The table lists maximum atomic spin moment and maximum gap near the Fermi level for 11 point defects in crystals that contain indium. We compute every value with PBEsol, running VASP 6.6.1.

| crystal | crystal structure | defect | max. spin moment of an atom (μB) | max. gap near the Fermi level (eV) |
|---|---|---|---|---|
| InSb | zinc blende | 25% Gd | 6.8 | 0.4 |
| GaInP2 | R3m | Ti-doped, cell of 28 atoms | 0.6 | 1.0 |
| Cs2LiInCl4 | P4mm | Se-doped, cell of 32 atoms | 0.5 | 2.5 |
| In2O3 | Ia-3 | N-doped, cell of 40 atoms | 0.4 | 0.4 |
| Al2GaInO6 | Cm | N-doped, cell of 30 atoms | 0.4 | 2.1 |
| InF3 | R-3c | Pb-doped, −1.5% biaxial strain in the (0001) plane, cell of 32 atoms | 0.3 | 2.2 |
| ScInSi2O7 | C2 | Ga-doped, cell of 33 atoms | 0.3 | 3.3 |
| Sr2In2O5 | Ima2 | 5% P | 0.3 | 0.2 |
| ScInPN | R3m | P vacancy, cell of 27 atoms | 0.2 | 0.7 |
| In2SeS | – | Sb-doped, sheet, cell of 32 atoms | 0.2 | 1.1 |
| LiInTe2 | I-42d | Li-on-In antisite, cell of 32 atoms | 0.0 | 1.5 |

If we plot maximum gap near the Fermi level against maximum atomic spin moment for these crystals, we get no clear pattern.